## Films with (100) faces that contain tellurium, ionisation energy and band gap from calculation

The table lists the calculated ionisation energy and band gap of 15 films with (100) faces that contain tellurium, obtained with HSE06@PBE in GPAW. The calculations use structures relaxed earlier with r2SCAN.

```
crystal             crystal structure    film  ionisation energy (eV)  band gap (eV)
GaTlTe2(100)                   I4/mcm   8.4 Å                   5.811           1.33
Zn4TeSe2S(100)                  I-42m  11.4 Å                   5.094           1.39
Pb4TeSeS2(100)                   C2/m  14.0 Å                   5.700           1.71
Ga2Te5(100)                      I4/m  11.8 Å                   5.892           1.71
BaTeS2(100)                   P-42_1m   3.6 Å                   4.863           1.78
Cd6TeS5(100)                       C2  18.9 Å                   6.242           1.90
Cd2TeSe(100)                   Pmn2_1   8.9 Å                   5.977           2.07
Mg2Cd2HgTeSe4(100)                 C2   4.8 Å                   6.222           2.10
MgHg2Te3(100)                   I-4m2   4.6 Å                   5.696           2.17
ZnCdHgTe3(100)                   Imm2   4.5 Å                   5.588           2.33
Cd3TeSeS(100)                    Imm2   4.4 Å                   5.855           2.37
MgZn2Te3(100)                    Imm2   6.5 Å                   5.857           2.47
ZnCd2Te3(100)                    Imm2   4.5 Å                   5.848           2.81
Zn3TeSeS(100)                    Imm2   4.0 Å                   5.806           2.82
Na2TeO3(100)                     Pma2  21.2 Å                   4.901           3.70
```

Among these crystals the ionisation energy is highest for Cd6TeS5(100) (6.242 eV) and lowest for BaTeS2(100) (4.863 eV). Across the table, band gap does not follow ionisation energy in any evident way. The mean ionisation energy is 5.955 eV for the 6 crystals that contain cadmium and 5.513 eV for the remainder. The ionisation energy of GaTlTe2(100) (5.811 eV) is close to that of MgZn2Te3(100) (5.857 eV), while the band gap is 1.33 eV and 2.47 eV respectively.